Below, mean nearest-neighbour distance, minimum direct gap and formation energy for 12 crystals of four elements. All of it was calculated in the unnamed code at the r2SCAN level.

\begin{tabular}{lrrr}
\hline
crystal & mean nearest-neighbour distance (Å) & minimum direct gap (eV) & formation energy (eV/atom) \\
\hline
Ba2ZrHfO6 (Fm-3m) & 2.264 & 3.94 & -3.63 \\
K2TaSbO6 (P4/mmm) & 2.149 & 2.19 & -2.32 \\
AlGaAsP (Cm) & 2.389 & 2.05 & -0.59 \\
Cs2PtBr3F3 (Fmm2) & 2.468 & 1.95 & -1.82 \\
LiRePb2O6 (Fm-3m) & 2.081 & 1.84 & -1.65 \\
ScNbSn2O6 (P4/mmm) & 2.134 & 1.44 & -2.30 \\
Al3InSb3As (R3m) & 2.595 & 1.10 & -0.31 \\
Ba2HfSe2S2 (I4/mmm) & 2.759 & 1.02 & -2.21 \\
ScZn2Te3F (P-6m2) & 2.673 & 0.97 & -1.15 \\
Al2GaBiSb4 (P-4m2) & 2.723 & 0.68 & -0.07 \\
CdCu2SnS4 (I-42m) & 2.356 & 0.29 & -0.55 \\
AlGaInSb3 (P6\_3mc) & 2.696 & 0.15 & -0.21 \\
\hline
\end{tabular}

The formation energy spans from Ba2ZrHfO6, at -3.63 eV/atom, to Al2GaBiSb4, at -0.07 eV/atom. Crystals with a higher formation energy tend to have a smaller minimum direct gap, though not in every case. Compare AlGaAsP and Ba2HfSe2S2. The formation energy of AlGaAsP is higher (-0.59 eV/atom against -2.21 eV/atom), but its minimum direct gap is larger (2.05 eV against 1.02 eV).